## Point defects in crystals that contain nitrogen: distance to the site's neighbours and change in volume per atom

Quantum ESPRESSO was used to calculate distance to the site's neighbours and change in volume per atom at the PBEsol level for 6 point defects in crystals that contain nitrogen, and the table reports the values obtained.

| crystal | crystal structure | defect | mean distance to neighbours (Å) | change in volume (%) |
|---|---|---|---|---|
| Al2PN | R3m | 7.14% Si | 1.81 | -1.1 |
| GaIn3N4 | P3m1 | 25% C | 2.19 | 1.5 |
| NbVN2 | P-6m2 | 25% Zr | 2.24 | 1.7 |
| Sc3In2N5 | C2/m | 20% C | 2.30 | 2.2 |
| Hf2NbCN2 | Pmm2 | 25% O | 2.32 | 0.6 |
| Zr2Hf3N5 | C2/m | 6.67% O | 2.33 | 0.1 |

No clear relation between distance to the site's neighbours and change in volume per atom is seen in this table. Of all entries, Sc3In2N5 with 20% C has the largest change in volume per atom, 2.2 %, and Al2PN with 7.14% Si the smallest, -1.1 %.